## Computed distance to the site's neighbours and change in volume per atom across point defects in crystals that contain cadmium

Calculations with r2SCAN+SOC in the unnamed plane-wave code provided the distance to the site's neighbours and change in volume per atom of 7 point defects in crystals that contain cadmium, which are summarized in the table below.

| crystal | crystal structure | defect | mean distance to neighbours (Å) | change in volume (%) |
|---|---|---|---|---|
| CdAg2GeTe2Se2 | C2 | Pb-doped, cell of 32 atoms | 3.012 | 2.3 |
| CdSe | zinc blende | Sb-doped, cell of 32 atoms | 2.816 | 2.3 |
| CdSnAs2 | P-4m2 | Se-doped, cell of 32 atoms | 2.744 | 0.8 |
| ZnCdSn2As4 | I-4 | In-doped, cell of 40 atoms | 2.654 | 2.0 |
| CdP2 | Pna2_1 | Hg-doped, cell of 24 atoms | 2.576 | −0.3 |
| CdS | zinc blende | Lu-doped, cell of 32 atoms | 2.554 | 1.8 |
| CdSnP2 | I-42d | Ag-doped, cell of 32 atoms | 2.493 | −0.8 |

The distance to the site's neighbours and the change in volume per atom tend to rise together: a larger distance to the site's neighbours usually comes with a larger change in volume per atom. Against this trend, Se-doped CdSnAs2 has a larger distance to the site's neighbours than In-doped ZnCdSn2As4 (2.744 Å versus 2.654 Å), and still the change in volume per atom of Se-doped CdSnAs2 is smaller: 0.8 % against 2.0 %.